**Table of minimum direct gap, volume per atom and density for crystals that contain silicon**

We calculated the minimum direct gap, volume per atom and density of 16 crystals that contain silicon with PBEsol, using the unnamed plane-wave code, and list them in the following table. The mean atomic mass is taken from the formulas. It is not an output of the calculations.

\begin{tabular}{lrrrr}
\hline
crystal & minimum direct gap (eV) & volume per atom (Å³) & density (g/cm³) & mean atomic mass (u) \\
\hline
Si2Ge (Imma) & 0.43 & 20.866 & 3.42 & 43 \\
SiGe5 (Imm2) & 0.47 & 22.280 & 4.86 & 65 \\
Si7Ge (Cm) & 0.82 & 20.338 & 2.75 & 34 \\
SiGe2PbO8 (P3m1) & 1.25 & 22.445 & 3.14 & 42 \\
SrCu2SiS4 (I-42m) & 1.32 & 19.169 & 4.02 & 46 \\
Si6GeC5 (P31m) & 1.40 & 11.721 & 3.56 & 25 \\
ZrSi2N4 (P2\_1/m) & 1.89 & 12.364 & 3.90 & 29 \\
SiCO4 (P-3m1) & 2.05 & 13.710 & 2.10 & 17 \\
HfTiSi4N8 (Pm) & 2.19 & 11.814 & 4.53 & 32 \\
SiGe5N8 (I-4) & 2.26 & 11.002 & 5.43 & 36 \\
Ge2SiN4 (Pm) & 2.82 & 11.709 & 4.65 & 33 \\
ScGaSiGeO7 (P1) & 3.87 & 11.296 & 4.38 & 30 \\
Sr3TaGa3Si2O14 (P321) & 4.06 & 13.090 & 5.15 & 41 \\
Zr2SiGeO8 (I-4) & 4.23 & 10.094 & 5.64 & 34 \\
Zr2SiGeO8 (I-4m2) & 4.86 & 11.327 & 5.02 & 34 \\
SiO2 (P4\_2/mnm) & 5.35 & 7.854 & 4.23 & 20 \\
\hline
\end{tabular}

Across the table, a larger minimum direct gap generally occurs with a smaller volume per atom. Sr3TaGa3Si2O14 runs against this trend: its minimum direct gap is larger than that of Si6GeC5 (4.06 eV against 1.40 eV), yet its volume per atom is larger (13.090 Å³ against 11.721 Å³). The comparison of SiGe2PbO8 with Si2Ge also runs against the tendency. SiGe2PbO8 has a larger minimum direct gap, 1.25 eV compared with 0.43 eV, while its volume per atom, 22.445 Å³, is larger than that of Si2Ge, 20.866 Å³. SiGe2PbO8 has the largest volume per atom (22.445 Å³) and SiO2 the smallest volume per atom (7.854 Å³).